I calculated the Grüneisen parameter, band gap and volume per atom for 8 crystals that contain tellurium with PBEsol, using VASP 6.6.1, and put the results in the table below.

```
crystal    structure  Grüneisen parameter at 300 K  band gap (eV)  volume per atom (Å³)
MgCd3Te4       P-43m                         0.478            1.1                34.003
HgCdTe2        P-4m2                         0.589            0.0                34.431
K2Li2TeS        Imma                         1.404            2.6                25.376
BaSr3Te4       Pm-3m                         1.467            1.5                37.748
KLiTe         P4/nmm                         1.377            2.5                29.119
RbYTe2          R-3m                         1.357            1.2                35.998
K3La2YTe6       C2/m                         1.366            1.4                36.565
GaCuTe2        I-42d                         0.926            0.3                26.802
```

As a rule, a larger band gap goes along with a larger Grüneisen parameter in this table, though it doesn't hold for every pair. MgCd3Te4 doesn't fit that tendency. Its band gap is larger than that of HgCdTe2 (1.1 eV against 0.0 eV), yet its Grüneisen parameter is smaller (0.478 against 0.589).